Calculated bulk modulus, longitudinal speed of sound, Debye temperature and shear modulus of crystals that contain zinc

All values in the table are calculated. They cover the bulk modulus, longitudinal speed of sound, Debye temperature and shear modulus of 12 crystals that contain zinc and come from Stillinger-Weber runs in LAMMPS.

| crystal | structure | bulk modulus (GPa) | longitudinal speed of sound (km/s) | elastic Debye temperature (K) | shear modulus (GPa) |
|---|---|---|---|---|---|
| ZnHgSeS | Pmm2 | 70 | 4.0 | 235.0 | 26.93 |
| Zn2Cd2TeSe2S | Pmm2 | 63 | 4.4 | 271.1 | 31.53 |
| ZnCd2HgSe2S2 | R3m | 63 | 4.3 | 267.2 | 32.82 |
| Zn10TeSe8S | Cm | 71 | 4.6 | 282.7 | 30.34 |
| Zn4Cd2Se3S3 | Cm | 73 | 4.9 | 311.6 | 35.13 |
| ZnCd3HgS5 | Cm | 65 | 4.5 | 288.4 | 33.31 |
| Zn2CdHgS4 | P-42m | 76 | 4.6 | 270.2 | 27.60 |
| Zn2Cd2TeSeS2 | P-42_1m | 66 | 4.6 | 286.1 | 32.98 |
| Zn2CdHgS4 | Cm | 83 | 4.9 | 295.3 | 33.08 |
| Zn4Cd6TeSe3S6 | P1 | 67 | 4.7 | 297.9 | 34.47 |
| Zn3Cd3Te4SeS | Pm | 57 | 4.0 | 231.0 | 25.23 |
| Zn4CdTeS4 | R3m | 97 | 5.6 | 334.0 | 37.53 |

The shear modulus ranges from 25.23 GPa for Zn3Cd3Te4SeS to 37.53 GPa for Zn4CdTeS4. The Debye temperature generally follows the shear modulus: where one is higher, the other is usually higher. Compare ZnCd2HgSe2S2 and Zn10TeSe8S: 32.82 GPa against 30.34 GPa for the shear modulus, but 267.2 K against 282.7 K for the Debye temperature, so the Debye temperature of ZnCd2HgSe2S2 is lower despite its higher shear modulus.